# Computed ionisation energy, electron affinity and minimum direct gap of selected films with (11-20) faces

9 films with (11-20) faces are listed below with their ionisation energy, electron affinity and minimum direct gap. All values were calculated with r2SCAN+D3(BJ)-ATM in the unnamed plane-wave code. The structures used here were first relaxed with PBE.

| crystal | crystal structure | film | ionisation energy (eV) | electron affinity (eV) | minimum direct gap (eV) |
|---|---|---|---|---|---|
| ZnHg2SeS2(11-20) | P3m1 | 10.4 Å | 5.80 | 4.760 | 1.038 |
| MgZn3Se2S2(11-20) | P3m1 | 10.0 Å | 6.15 | 3.465 | 2.690 |
| AlInAs2(11-20) | R3m | 8.4 Å | 5.44 | 3.884 | 1.595 |
| CsKPtBr3Cl3(11-20) | R3m | 15.0 Å | 6.97 | 5.048 | 1.925 |
| Ge3Sn(11-20) | R3m | 4.2 Å, H-capped | 5.12 | 3.295 | 2.159 |
| Ga5As4P(11-20) | R3m | 8.1 Å | 5.30 | 3.920 | 1.661 |
| Al2Ga3AsP4(11-20) | R3m | 3.9 Å | 5.95 | 3.674 | 2.417 |
| AlIn4Sb3N2(11-20) | R3m | 8.3 Å | 4.65 | 4.499 | 0.205 |
| Zn2Hg3Te3Se2(11-20) | R3m | 8.9 Å | 5.46 | 4.286 | 1.173 |

A larger electron affinity mostly goes with a smaller minimum direct gap in this table. CsKPtBr3Cl3(11-20) has a larger electron affinity than Zn2Hg3Te3Se2(11-20) (5.048 eV against 4.286 eV). Its minimum direct gap is nevertheless larger: 1.925 eV against 1.173 eV. Range of the electron affinity: from 3.295 eV for Ge3Sn(11-20) to 5.048 eV for CsKPtBr3Cl3(11-20).